# Table of effective electron mass, effective hole mass and minimum direct gap for crystals of three elements

The effective electron mass, effective hole mass and minimum direct gap of 17 crystals of three elements are collected here. Each value is the result of a calculation with rSCAN in VASP. The structures come from an earlier relaxation with PBE.

| crystal | electron mass (mₑ) | hole mass (mₑ) | minimum direct gap (eV) |
|---|---|---|---|
| MgCd4O5 (R3m) | 0.10 | 0.337 | 0.32 |
| Sc4AlN5 (I4/mmm) | 0.25 | 0.350 | 0.48 |
| Al5Sb4P (R3m) | 0.17 | 0.216 | 0.52 |
| ZrTiS4 (P-4m2) | 0.19 | 0.344 | 0.58 |
| HgPb2S3 (P-3m1) | 0.18 | 0.336 | 0.73 |
| Al2SbAs (R3m) | 0.12 | 0.212 | 0.78 |
| Si2SnC3 (Imm2) | 0.29 | 0.574 | 1.49 |
| CdPbSe2 (Pmn2_1) | 1.02 | 0.553 | 1.59 |
| ZnGeN2 (Pna2_1) | 0.18 | 0.480 | 2.05 |
| Al3InP4 (P3m1) | 0.38 | 0.385 | 2.07 |
| CsPbBr3 (cubic perovskite) | 0.24 | 0.195 | 2.14 |
| Al5As2P3 (R3m) | 0.33 | 0.322 | 2.67 |
| In2SiO5 (Pnma) | 0.32 | 3.711 | 2.73 |
| HfTiO4 (I-4m2) | 0.87 | 2.671 | 2.81 |
| Al3GaO6 (Pm) | 0.35 | 0.818 | 3.81 |
| HfSnO4 (P2/c) | 0.44 | 2.109 | 3.87 |
| LaScO3 (P3m1) | 1.02 | 1.914 | 4.05 |

The minimum direct gap is largest for LaScO3, at 4.05 eV, and smallest for MgCd4O5, at 0.32 eV. As a rule here, the minimum direct gap is larger in crystals whose effective electron mass is larger. Compare CdPbSe2 with In2SiO5. With 1.02 mₑ against 0.32 mₑ, CdPbSe2 has the larger effective electron mass. Its minimum direct gap, however, is smaller, at 1.59 eV against 2.73 eV. Taken as a group, the 6 crystals that contain oxygen have a mean minimum direct gap of 2.93 eV. The remaining crystals have a mean of 1.37 eV.